Calculations with PBEsol in the unnamed code have given us the maximum gap near the Fermi level and maximum shift of a host atom of 15 point defects in crystals that contain tantalum, which are set out in the table below.

```
crystal    crystal structure                                                         defect  max. gap near the Fermi level (eV)  max. shift of a host atom (Å)
Ba2TaBiO6                R-3                            Bi-on-Ta antisite, cell of 40 atoms                               0.311                           0.16
TaGaCd2P4               Pmm2                            Ta-on-Ga antisite, cell of 32 atoms                               0.341                           0.08
Ta4SeS3N4               I4mm  S vacancy (next to 4 N, 2 S, 2 Se and 5 Ta), cell of 23 atoms                               0.439                           0.22
Ta3NbN4O4                 Cm                              Ta interstitial, cell of 37 atoms                               0.819                           0.42
TaGa2SbO8               Cmmm      O vacancy (next to 1 Ga, 1 Sb and 1 Ta), cell of 23 atoms                               1.492                           0.46
TaCu3Se4               P-43m                                   Cu vacancy, cell of 31 atoms                               1.516                           0.04
K3Ta2NbO9             P4/mmm                            Nb-on-Ta antisite, cell of 30 atoms                               1.599                           0.06
KTaO3       cubic perovskite                                   Ta vacancy, cell of 39 atoms                               1.676                           0.13
K2TaNbO6                Pmm2                      O vacancy (site 4 of 5), cell of 29 atoms                               1.823                           0.21
TaNbO5                    Pm                            Nb-on-Ta antisite, cell of 28 atoms                               1.857                           0.03
Li3TaO4               Pmn2_1                                   Ta vacancy, cell of 31 atoms                               2.515                           1.72
Y2TaNbO8                  C2               Nb-on-Y antisite (site 1 of 2), cell of 24 atoms                               2.832                           0.14
TaAlO4                  Pbcn                               H interstitial, cell of 49 atoms                               3.408                           0.20
MgTa2O6               Pmn2_1                              Mg interstitial, cell of 37 atoms                               3.504                           0.24
Li5TaO5                 C2/m                     Li vacancy (site 1 of 3), cell of 32 atoms                               3.886                           0.18
```

Knowing the maximum gap near the Fermi level of a crystal in this table tells us little about its maximum shift of a host atom. Among these crystals, the Li vacancy in Li5TaO5 has the largest maximum gap near the Fermi level, at 3.886 eV, while the Bi-on-Ta antisite in Ba2TaBiO6 has the smallest, at 0.311 eV. For the rest of the table the mean maximum gap near the Fermi level is 0.765 eV, whereas for the 12 crystals that contain oxygen it is 2.143 eV.